Table of Fermi velocity and maximum atomic spin moment for crystals of two elements

This data set lists the Fermi velocity and maximum atomic spin moment of 9 crystals of two elements. All values were calculated with LDA (VWN) in FLEUR. The crystal structures had been relaxed beforehand with PBE, not with the method used for these calculations.

| crystal | mean Fermi velocity (×10⁵ m/s) | max. spin moment of an atom (μB) |
|---|---|---|
| NdSe (rock salt) | 0.45 | 3.49 |
| VN (zinc blende) | 2.32 | 0.00 |
| NdY (R-3m) | 0.67 | 3.52 |
| NdO (rock salt) | 0.65 | 3.36 |
| NdTe (rock salt) | 0.32 | 3.54 |
| VPt3 (Cu3Au type) | 2.54 | 1.32 |
| CoCu2 (CdI2 type) | 3.62 | 1.52 |
| MnAl (P4/mmm) | 4.49 | 2.24 |
| NdS (rock salt) | 0.48 | 3.43 |

Sorting the table by maximum atomic spin moment shows that the Fermi velocity is mostly lower where the maximum atomic spin moment is larger, though not in every case. MnAl and VN go against this tendency. The maximum atomic spin moment of MnAl is larger (2.24 μB compared with 0.00 μB), but its Fermi velocity, at 4.49 ×10⁵ m/s, is higher than the 2.32 ×10⁵ m/s of VN.

A further case is NdY, whose maximum atomic spin moment (3.52 μB) is larger than that of NdS (3.43 μB) but whose Fermi velocity (0.67 ×10⁵ m/s) is higher than that of NdS (0.48 ×10⁵ m/s). The entries NdO 3.36 μB, NdS 3.43 μB, NdSe 3.49 μB, NdTe 3.54 μB differ in a single element, taken from successive rows of one group. Going down the group, the maximum atomic spin moment increases each time. Across the set, maximum atomic spin moment ranges from 0.00 μB for VN to 3.54 μB for NdTe. The mean maximum atomic spin moment is 3.47 μB for the 5 crystals that contain neodymium and 1.27 μB for those that do not.